The table reports mean nearest-neighbour distance, density and density of states near the Fermi level for 18 crystals of two elements. These values were not measured but calculated, with optB88-vdW in CP2K.

| crystal | structure | mean nearest-neighbour distance (Å) | density (g/cm³) | DOS within 0.2 eV of the Fermi level (states/eV per atom) |
|---|---|---|---|---|
| Sr2Pb3 | P4/mbm | 3.30 | 7.3 | 0.57 |
| AlIn | R-3m | 3.20 | 5.1 | 0.46 |
| LuTe | WC type | 3.07 | 9.0 | 1.04 |
| YRh | CsCl type | 2.97 | 7.9 | 0.54 |
| LuRu | CsCl type | 2.88 | 12.5 | 1.02 |
| LaGa2 | Imma | 2.85 | 6.5 | 0.66 |
| SrGa2 | P6/mmm | 2.84 | 4.8 | 0.46 |
| AgPt2 | I4/mmm | 2.80 | 16.8 | 1.24 |
| RuMo | WC type | 2.75 | 11.0 | 0.95 |
| WMo | CsCl type | 2.74 | 14.6 | 0.51 |
| HfSi2 | P6_422 | 2.69 | 7.9 | 0.36 |
| TiGe2 | Cmcm | 2.66 | 6.3 | 0.35 |
| HfC | rock salt | 2.32 | 12.6 | 0.13 |
| SnO2 | fluorite | 2.24 | 7.2 | 0.02 |
| Nb2C | Pnnm | 2.18 | 7.8 | 0.47 |
| HfH2 | I4/mmm | 2.03 | 11.8 | 0.17 |
| ReO3 | ReO3 type | 1.88 | 7.3 | 0.22 |
| SiC | Pmma | 1.77 | 3.1 | 0.23 |

Crystals with a larger mean nearest-neighbour distance tend to have a higher density of states near the Fermi level as well. An exception to this tendency is provided by AlIn and RuMo: AlIn has the larger mean nearest-neighbour distance of the two (3.20 Å against 2.75 Å), yet its density of states near the Fermi level (0.46 states/eV per atom) is lower than that of RuMo (0.95 states/eV per atom).

Averaged over the 3 crystals that contain hafnium, the density of states near the Fermi level is 0.22 states/eV per atom. For the other crystals, the average is 0.58 states/eV per atom. The density of states near the Fermi level is highest for AgPt2 (1.24 states/eV per atom) and lowest for SnO2 (0.02 states/eV per atom).